Each row of the table is one of 9 crystals of space group P4/mmm, and the columns give the formation energy and extinction coefficient at 193 nm. These numbers were not measured but calculated, with PBEsol in GPAW 26.7.0.

| crystal | formation energy (eV/atom) | extinction coefficient at 193 nm |
|---|---|---|
| SrCaSn2O6 | -2.232 | 1.24 |
| CaMg2PN | -0.867 | 1.79 |
| FeRuSi4 | -0.435 | 2.91 |
| RuSi2 | -0.467 | 2.87 |
| ZrTiPb2O6 | -2.405 | 1.98 |
| ZrSnPb2O6 | -1.975 | 2.11 |
| MnNi6Sn | -0.139 | 1.99 |
| CaMg2SbN | -0.820 | 2.08 |
| CuAg | 0.090 | 1.40 |

The extinction coefficient at 193 nm spans a range from 1.24 for SrCaSn2O6 up to 2.91 for FeRuSi4. These are the lowest and highest values in the table. Sorting the crystals by extinction coefficient at 193 nm does not bring any order into the formation energy. In this table, the two properties are not clearly related. For ZrSnPb2O6 the extinction coefficient at 193 nm is 2.11, and for CaMg2SbN it is 2.08, which is very close. The formation energy of the two is not close at all: -1.975 eV/atom compared with -0.820 eV/atom.